This table gives the mean nearest-neighbour distance and density of 18 crystals of three elements. Every value was computed with LDA using GPAW.

<table>
<tr><th>crystal</th><th>structure</th><th>mean nearest-neighbour distance (Å)</th><th>density (g/cm³)</th></tr>
<tr><td>Ca2FeH6</td><td>Fm-3m</td><td>1.767</td><td>2.934</td></tr>
<tr><td>AlInP2</td><td>R3m</td><td>2.389</td><td>3.803</td></tr>
<tr><td>Ti3NiSi4</td><td>Pm</td><td>2.406</td><td>4.851</td></tr>
<tr><td>SiGe3C</td><td>Cm</td><td>2.055</td><td>5.051</td></tr>
<tr><td>In3SbP2</td><td>I-4m2</td><td>2.578</td><td>5.363</td></tr>
<tr><td>Ga3Sb2P</td><td>Imm2</td><td>2.446</td><td>5.383</td></tr>
<tr><td>Cd4TeS3</td><td>P3m1</td><td>2.521</td><td>5.420</td></tr>
<tr><td>In4As3P</td><td>Pmm2</td><td>2.564</td><td>5.594</td></tr>
<tr><td>LiAgSe</td><td>half-Heusler</td><td>2.617</td><td>5.831</td></tr>
<tr><td>Zr3SiO8</td><td>R-3m</td><td>1.883</td><td>5.905</td></tr>
<tr><td>GaAlN2</td><td>R-3m</td><td>2.044</td><td>5.926</td></tr>
<tr><td>RbNbO3</td><td>cubic perovskite</td><td>2.155</td><td>5.959</td></tr>
<tr><td>Sn2SeS</td><td>P4/mmm</td><td>2.895</td><td>5.962</td></tr>
<tr><td>CoBiS3</td><td>P4mm</td><td>2.287</td><td>6.413</td></tr>
<tr><td>HgCdTe2</td><td>P4/mmm</td><td>2.963</td><td>9.061</td></tr>
<tr><td>PtSiGe</td><td>half-Heusler</td><td>2.523</td><td>9.932</td></tr>
<tr><td>CoPtO2</td><td>R-3m</td><td>1.896</td><td>12.082</td></tr>
<tr><td>Hf4CN3</td><td>Pm-3m</td><td>2.248</td><td>14.032</td></tr>
</table>

In this set, knowing the density of a crystal says little about its mean nearest-neighbour distance. Values of density range from 2.934 g/cm³ for Ca2FeH6 up to 14.032 g/cm³ for Hf4CN3. For LiAgSe and GaAlN2, the density hardly differs (5.831 g/cm³ against 5.926 g/cm³), while the mean nearest-neighbour distance does (2.617 Å against 2.044 Å). LDA usually gives volumes slightly smaller than measured, and so densities slightly too high.